The table lists the densities of states near the Fermi level of 8 crystals that contain silicon, calculated with revTPSS in VASP 6.6.1. The calculations start from structures relaxed earlier with PBE. No calculation is needed for the mean atomic mass, which follows from the formula.

| crystal | structure | mean atomic mass (u) | DOS within 0.2 eV of the Fermi level (states/eV per atom) |
|---|---|---|---|
| HfSiSe4 | Cmmm | 87 | 0.16 |
| MoSiC2 | P3m1 | 37 | 0.42 |
| TiCoNiSi3 | R3m | 42 | 0.47 |
| SrAlCdSi2 | P3m1 | 57 | 0.40 |
| Si3GeC2 | P3m1 | 30 | 0.25 |
| BaAlCdSi2 | P3m1 | 67 | 0.45 |
| NbV2Si6 | C222 | 40 | 0.51 |
| CaAlCdSi2 | P3m1 | 47 | 0.38 |

Across these crystals, the density of states near the Fermi level gives no clear indication of the mean atomic mass. Of the crystals listed, NbV2Si6 has the highest density of states near the Fermi level, at 0.51 states/eV per atom, and HfSiSe4 the lowest density of states near the Fermi level, at 0.16 states/eV per atom.